# Crystals of three elements: minimum optical phonon frequency and elastic constant C13

We calculated the minimum optical phonon frequency and elastic constant C13 of 18 crystals of three elements with MACE-MPA-0, using MACE. The table shows the results.

| crystal | min. optical phonon at Γ (cm⁻¹) | C13 (GPa) |
|---|---|---|
| TiSiO4 (I4_1md) | 152.85 | 174 |
| NbAlC2 (R-3m) | 137.93 | 151 |
| Zr2CO (R-3m) | 137.59 | 147 |
| NiCuRu (I4mm) | 137.26 | 159 |
| MnZnO2 (I4_1/amd) | 131.00 | 148 |
| TiCu2W (P4/mmm) | 108.56 | 120 |
| CuAgPt2 (P4/mmm) | 94.26 | 129 |
| Fe2Mo2N (P4/mmm) | 73.20 | 110 |
| Ti3Co7Mo3 (R3m) | 71.50 | 127 |
| TiIr2W (P4/mmm) | 68.84 | 171 |
| V6PN2 (P-31m) | 61.29 | 171 |
| Ta3Nb3Sn2 (R32) | 60.78 | 119 |
| In3As2P (P3m1) | 41.45 | 36 |
| InAgSe2 (P3m1) | 27.86 | 29 |
| Zn5HgTe6 (P3m1) | 21.75 | 25 |
| TbSnAs (P-6m2) | 14.63 | 32 |
| HfNiGe5 (P4/mmm) | -71.93 | 63 |
| MoTeO6 (P4/mmm) | -223.77 | 28 |

The minimum optical phonon frequency ranges from -223.77 cm⁻¹ for MoTeO6 to 152.85 cm⁻¹ for TiSiO4. Crystals with a higher minimum optical phonon frequency mostly have a higher elastic constant C13 as well. The tendency does not hold for TiCu2W and V6PN2. Although the minimum optical phonon frequency of TiCu2W is higher (108.56 cm⁻¹ against 61.29 cm⁻¹), its elastic constant C13 is lower (120 GPa against 171 GPa). The table reports imaginary phonon frequencies with a minus sign. A structure with such a frequency is not stable in this form.